Table of minimum direct gap and ionisation energy for films that contain oxygen

The table lists the minimum direct gap and ionisation energy of 6 films that contain oxygen, calculated with revPBE+D3(BJ) in GPAW 26.7.0. All crystal structures had first been relaxed with PBEsol, and the calculations start from these.

```
crystal             crystal structure                    film  minimum direct gap (eV)  ionisation energy (eV)
SiGeO4(100)                   P-42_1m                   4.3 Å                     3.35                    8.52
AlGaO3(10-11)                     R-3                  16.1 Å                     2.88                    6.87
MgZnO2(010)                      Pmmn                   4.2 Å                     2.34                    5.12
Mg5Zn5Se6O4(11-20)                  –  10 Å, O at the surface                     1.91                    5.23
Bi2SeO2(101)                   I4/mmm                   7.4 Å                     1.85                    4.38
GaInCu2O4(10-10)                P-3m1                  13.6 Å                     0.71                    4.78
```

The ionisation energy ranges from 4.38 eV for Bi2SeO2(101) to 8.52 eV for SiGeO4(100). There is a general trend in the table. When the ionisation energy is higher, the minimum direct gap is in most cases larger as well. The trend does not hold for Mg5Zn5Se6O4(11-20) and MgZnO2(010). Although Mg5Zn5Se6O4(11-20) has the higher ionisation energy, 5.23 eV compared with 5.12 eV, its minimum direct gap of 1.91 eV is smaller than that of MgZnO2(010), 2.34 eV.